The table below collects the formation energy, density and Fermi velocity of 9 crystals that contain cobalt, all of them calculated with rev-vdW-DF2 in VASP 6.6.1.

```
crystal          formation energy (eV/atom)  density (g/cm³)  mean Fermi velocity (×10⁵ m/s)
CoO2 (Fmmm)                          -0.499            4.049                             2.2
FeCoSe2 (P-4m2)                      -0.304            6.323                             3.5
AlCo (R-3m)                          -0.258            5.872                             3.5
FeCoTeSe (Pmm2)                      -0.180            6.822                             3.2
FeCoPCl (Pmm2)                       -0.161            4.684                             2.3
FeCoPBr (Pmm2)                       -0.109            5.443                             2.2
CoPtTeS (R3m)                        -0.109            8.493                             3.5
FeCoPI (Pmm2)                        -0.106            6.120                             2.9
CoNiPI (P3m1)                        -0.046            5.902                             3.0
```

The series FeCoPCl 2.3 ×10⁵ m/s, FeCoPBr 2.2 ×10⁵ m/s, FeCoPI 2.9 ×10⁵ m/s differs only in one element, taken from successively lower rows of the same group, yet the Fermi velocity follows no steady course. The density and the Fermi velocity tend to go together: where the density is higher, the Fermi velocity is mostly higher as well. The tendency does not hold everywhere. Compared with AlCo, FeCoTeSe has the higher density (6.822 g/cm³ against 5.872 g/cm³) but a Fermi velocity that is lower, 3.2 ×10⁵ m/s against 3.5 ×10⁵ m/s.